## A table of band gaps for crystals of space group R3m that contain oxygen

Using VASP 6.6.1 and PBEsol+U, the band gaps were calculated for 10 crystals of space group R3m that contain oxygen. The results are tabulated below. The crystal structures were relaxed beforehand, with PBE. Do not count the mean atomic mass among the results. You can work it out from the formula. These results say nothing about whether each crystal can be made. A few of them are known only on paper.

| crystal | mean atomic mass (u) | band gap (eV) |
|---|---|---|
| TiV3O6 | 29.67 | 0.00 |
| V3CrO6 | 30.08 | 0.00 |
| ZnAlGaO4 | 32.30 | 2.27 |
| ScZnGaO4 | 34.87 | 2.61 |
| V3RuO6 | 34.99 | 0.00 |
| V3IrO6 | 44.10 | 0.00 |
| InGaZnO4 | 44.85 | 1.50 |
| TiSnPb2O6 | 67.70 | 2.56 |
| ZrSnPb2O6 | 72.03 | 2.88 |
| HfSnPb2O6 | 80.76 | 2.91 |

Now follow one group of the periodic table: TiSnPb2O6 2.56 eV, ZrSnPb2O6 2.88 eV, HfSnPb2O6 2.91 eV. Only one element changes, moving down the group. The band gap rises at each step. There is a trend here. As the band gap goes up, the mean atomic mass tends to go up too. Expect some exceptions. Not every pair follows the trend. For ZnAlGaO4 the band gap is 2.27 eV and the mean atomic mass is 32.30 u. For V3IrO6 they are 0.00 eV and 44.10 u. So ZnAlGaO4 has the larger band gap, but its mean atomic mass is lower. The mean band gap is 0.00 eV for the 4 crystals that contain vanadium. It is 2.46 eV for the others in the table.